This table collects 12 crystals of space group P6_3/mmc that contain carbon. Their density and transverse speed of sound were calculated with MACE 0.3.16 at the MACE-MPA-0 level.

```
crystal   density (g/cm³)  transverse speed of sound (km/s)
HfTa3C2             14.46                               2.0
Ta3VC2              12.78                               2.5
Hf2AlC               9.92                               3.1
Nb2RuC               8.79                               2.8
Nb2SbC               8.24                               3.1
NbMnC2               7.24                               4.0
Nb4Al3C6             5.86                               4.7
Zr4AlC3              5.82                               4.6
Ti3AlC2              4.24                               4.9
LiGaC                3.81                               2.4
Ti2Al3C4             3.80                               5.8
C                    3.46                              11.1
```

If you sort by density, HfTa3C2 comes out on top with 14.46 g/cm³, while C sits at the bottom with 3.46 g/cm³. As a rule of thumb for this set, the higher the density, the lower the transverse speed of sound, with some exceptions. One exception is NbMnC2. Its density is higher than that of LiGaC (7.24 g/cm³ against 3.81 g/cm³), yet its transverse speed of sound is higher (4.0 km/s against 2.4 km/s).